Calculated minimum direct gaps of crystals that contain silicon

The table lists the minimum direct gaps of 12 crystals that contain silicon, calculated with PBE+U in SIESTA. The geometries come from an earlier relaxation with PBE. Only the mean atomic mass is taken directly from the formula.

\begin{tabular}{lrr}
\hline
crystal & minimum direct gap (eV) & mean atomic mass (u) \\
\hline
ZrSi2O6 (C222) & 5.2 & 27 \\
ZrHfSi2O8 (I-4m2) & 4.8 & 38 \\
Si2GeO6 (C222) & 4.6 & 25 \\
TiSi2O6 (C222) & 4.3 & 22 \\
ZrSiO4 (Fmmm) & 4.3 & 31 \\
Zr2SiGeO8 (I-4) & 4.0 & 34 \\
HfSiN2O (P2\_1) & 3.6 & 50 \\
Si3GeO8 (C2/m) & 3.4 & 24 \\
Si2SnO6 (C222) & 3.2 & 30 \\
ZrSiN2O (P2\_1) & 3.1 & 33 \\
Si3SnO8 (C2/m) & 2.9 & 28 \\
TiSi3O8 (C2/m) & 2.3 & 22 \\
\hline
\end{tabular}

At the extremes of minimum direct gap stand ZrSi2O6 with 5.2 eV and TiSi3O8 with 2.3 eV. The mean atomic mass does not follow the minimum direct gap in any clear way here. The mean minimum direct gap is 4.3 eV for the 5 crystals that contain zirconium and 3.5 eV for all others.